Calculations with PBE+U in VASP 6.6.1 provide the net spin moment per atom and volume per atom of 15 crystals that contain oxygen, which are given in the table below.

```
crystal              net moment per atom (μB)  volume per atom (Å³)
CsYCrO4 (Pbcm)                           0.00                 15.57
MgMn3Ge2O8 (C2/m)                        0.00                 12.41
AlCoHgO4 (Imma)                          0.00                 11.12
CsSrCoO3 (Cmce)                          0.00                 17.93
K2Co2P2O9 (P-1)                          0.00                 16.77
Na6TiCrO7 (Pc)                           0.13                 15.35
MnCu6O8 (Fm-3m)                          0.18                 12.89
VAgSi2O6 (C2/c)                          0.20                 11.59
Ba5V3Ni2O14 (P-3m1)                      0.21                 14.99
Ba4Fe8CoO17 (C2)                         0.23                 13.76
Y3CoO6 (Cmc2_1)                          0.40                 13.48
V2SeO4F2 (Imma)                          0.44                 14.58
RbFeCu2O3 (Pnma)                         0.47                 17.32
ZrMn4Pb5O15 (Pmm2)                       0.48                 13.21
Gd3YV4O16 (C222)                         0.88                 14.16
```

Sorting the crystals by net spin moment per atom gives no recognizable order in the volume per atom. Averaged over the 4 crystals that contain vanadium, the net spin moment per atom is 0.43 μB. For the remaining crystals the mean is 0.17 μB.